## The lattice parameter c, elastic constant C33 and transverse speed of sound of crystals of space group I-4m2

We calculated the lattice parameter c, elastic constant C33 and transverse speed of sound of 7 crystals of space group I-4m2. The method was PW91, and the program was SIESTA 5.4.2. The results fill the table below.

| crystal | c (Å) | C33 (GPa) | transverse speed of sound (km/s) |
|---|---|---|---|
| ZnCd2Te3 | 19.55 | 42.3 | 1.43 |
| ZnCd2Se3 | 18.27 | 65.8 | 1.80 |
| AlIn2SbAs2 | 18.55 | 70.5 | 2.28 |
| AlIn2SbP2 | 18.09 | 78.7 | 2.54 |
| ZnCd2S3 | 17.47 | 81.9 | 2.18 |
| Al3As2N | 15.52 | 110.8 | 3.61 |
| Al3P2N | 15.19 | 130.2 | 4.68 |

Crystals with a higher elastic constant C33 mostly have a smaller lattice parameter c. The rule is not strict, though. Not every crystal fits. AlIn2SbAs2 has a higher elastic constant C33 than ZnCd2Se3, 70.5 GPa against 65.8 GPa. Yet its lattice parameter c is larger, 18.55 Å against 18.27 Å. The elastic constant C33 drops steadily in the series ZnCd2S3 81.9 GPa, ZnCd2Se3 65.8 GPa, ZnCd2Te3 42.3 GPa. Each step replaces one element with the next one down the same group. Split the table in two. The 3 crystals that contain cadmium average 63.3 GPa in elastic constant C33, the rest 97.5 GPa.